Calculations with PET-MAD-S 1.6 in UPET were carried out for 9 crystals of three elements, and the resulting mean nearest-neighbour distance and density are tabulated below. The mean atomic mass column follows directly from the formula, not from the calculations.

| crystal | structure | mean atomic mass (u) | mean nearest-neighbour distance (Å) | density (g/cm³) |
|---|---|---|---|---|
| NaAlGa | P4/nmm | 39.9 | 2.80 | 3.10 |
| Al2BiAs | P3m1 | 84.5 | 2.55 | 5.12 |
| Ti2AlCu | P3m1 | 46.6 | 2.67 | 5.02 |
| MgZn2Ag | Heusler | 65.7 | 2.75 | 6.85 |
| Ba2CdS3 | Pnma | 80.5 | 2.76 | 4.71 |
| LiInTe2 | I-42d | 94.2 | 2.77 | 4.73 |
| Ga2AsP | P3m1 | 61.3 | 2.39 | 4.74 |
| Zr3HfN4 | Cmmm | 63.5 | 2.28 | 8.77 |
| Nb6AlBi | Pm-3 | 99.2 | 2.64 | 8.93 |

The density ranges from 3.10 g/cm³ for NaAlGa to 8.93 g/cm³ for Nb6AlBi. Crystals with a higher density tend to have a smaller mean nearest-neighbour distance. MgZn2Ag does not follow this tendency. Compared with Ga2AsP, it has the higher density (6.85 g/cm³ against 4.74 g/cm³), but the larger mean nearest-neighbour distance (2.75 Å against 2.39 Å).